# Table of volume per atom and density for crystals that contain aluminium

This table collects our r2SCAN results for the volume per atom and density of 9 crystals that contain aluminium. We run all calculations in VASP.

| crystal | structure | volume per atom (Å³) | density (g/cm³) |
|---|---|---|---|
| ScAl3B2N6 | Cm | 10.2 | 3.1 |
| AlB3AsN3 | Cm | 10.5 | 3.5 |
| AlBPN | P3m1 | 11.4 | 3.0 |
| Al4RuOs | P2_1/c | 13.9 | 8.0 |
| Al4SiSN2 | I-42m | 15.1 | 2.7 |
| AlPO4 | P2_1 | 15.3 | 2.2 |
| NaAlO2 | Fd-3m | 15.6 | 2.2 |
| TiAlIr4 | F-43m | 15.8 | 14.8 |
| Hf4Al3 | P6/mmm | 19.0 | 9.9 |

No clear tendency connects density and volume per atom in the table. Density equals the mean atomic mass divided by the volume per atom. With the mass in u and the volume in Å³, multiplying by 1.6605 gives g/cm³. The volume per atom ranges from 10.2 Å³ for ScAl3B2N6 to 19.0 Å³ for Hf4Al3.